### Table of net spin moment per atom and density of states near the Fermi level for crystals that contain barium

For 14 crystals that contain barium we calculated net spin moment per atom and density of states near the Fermi level with PBEsol, using SIESTA, and collected the results in the table. Before these calculations, the structures were relaxed with r2SCAN.

```
crystal        structure  net moment per atom (μB)  DOS within 0.2 eV of the Fermi level (states/eV per atom)
Ba2FeBiO6          Fm-3m                      0.30                                                      0.144
Ba2MnMoO6          Fm-3m                      0.48                                                      0.216
Ba2AlOsO6          Fm-3m                      0.26                                                      0.309
Ba2TaRuO6         P4/mmm                      0.09                                                      0.334
Ba2Fe2Se2OF2      I4/mmm                      0.89                                                      0.337
Ba2Fe2H2Se2O      I4/mmm                      0.89                                                      0.345
Ba2ZrRuO6         P4/mmm                      0.19                                                      0.355
Ba2TaRuO6          Fm-3m                      0.10                                                      0.371
Ba2Fe2Se2Cl2O     I4/mmm                      0.89                                                      0.399
Ba2Fe2Se2Br2O     I4/mmm                      0.87                                                      0.532
BaSc2FeO6            R-3                      0.20                                                      0.541
BaY2FeO6             R-3                      0.20                                                      0.588
BaZrFe2O6         P4/mmm                      0.56                                                      0.616
BaSrRu2O6         P4/mmm                      0.00                                                      1.077
```

For the 4 crystals that contain selenium, the mean net spin moment per atom is 0.89 μB. For all other crystals it is 0.24 μB. In this table, the net spin moment per atom and the density of states near the Fermi level are not related in any clear way.